Below are the minimum optical phonon frequency, Young's modulus and elastic constant C12 of 15 crystals of space group R3m, each calculated with LDA using CP2K.

```
crystal,min. optical phonon at Γ (cm⁻¹),Young's modulus (GPa),C12 (GPa)
ZrTiPTe2,77.5,84,39
Sc2TeSe2,63.3,59,21
GeSn2C,60.6,107,50
LaYGeI2,58.6,41,20
GaSe,57.8,48,27
Zn2TeSe,47.4,73,42
BiAsTe2S,46.1,63,25
Bi2TeSeS,43.0,66,26
SnSb2Te2Se2,40.1,68,25
GaTlTeSe,35.2,44,22
Cd2TeSe,30.2,42,39
BiSb3S6,25.8,78,33
Al4TeSe2S,22.1,48,25
Hg2TeSe,19.6,39,41
Hg2AsBr,16.9,15,50
```

Down the group, the elastic constant C12 goes up and down rather than steadily: Zn2TeSe 42 GPa, Cd2TeSe 39 GPa, Hg2TeSe 41 GPa. I find no clear link between the elastic constant C12 and the minimum optical phonon frequency for these crystals.